The table below collects the volume per atom and formation energy for 12 crystals of space group R3m, computed with PBE in VASP. Unlike the other columns, the mean atomic mass follows from the formula alone. Keep in mind that volumes from PBE are usually a bit larger than measured ones, which makes the densities slightly too low.

```
crystal     volume per atom (Å³)  mean atomic mass (u)  formation energy (eV/atom)
Cd3HgTe4                    36.4                 131.0                      -0.383
GaIn3SbAs3                  29.7                  95.1                      -0.225
Al8Bi4AsP3                  26.8                  76.2                      -0.147
ZnCd3SeS3                   25.4                  72.2                      -0.653
ZnSiBiP                     25.2                  83.4                       0.231
Ga4BSb3As2                  25.1                  80.5                      -0.043
ZnCdIN                      19.9                  79.7                       0.232
CuAgSn                      19.0                  96.7                       0.157
La2HfCo16                   13.5                  73.6                      -0.078
Mn5Al5Ni3                   13.0                  45.1                      -0.109
PrErCo17                    12.8                  68.9                      -0.070
ZrHfAl4C5                   12.0                  39.8                      -0.450
```

There's a trend here: go to a higher mean atomic mass and the volume per atom tends to be larger too. Take CuAgSn and Al8Bi4AsP3, though. The mean atomic mass of CuAgSn is higher, 96.7 u to 76.2 u, but its volume per atom, at 19.0 Å³, is smaller than the 26.8 Å³ of Al8Bi4AsP3. Nothing in the table has a volume per atom above that of Cd3HgTe4, 36.4 Å³, or below that of ZrHfAl4C5, 12.0 Å³. In mean atomic mass, GaIn3SbAs3 and CuAgSn are almost level, 95.1 u against 96.7 u. In volume per atom they are clearly apart, 29.7 Å³ against 19.0 Å³. Here's one grouping: 3 crystals that contain cadmium, with a mean volume per atom of 27.2 Å³, and the others, with a mean of 19.7 Å³.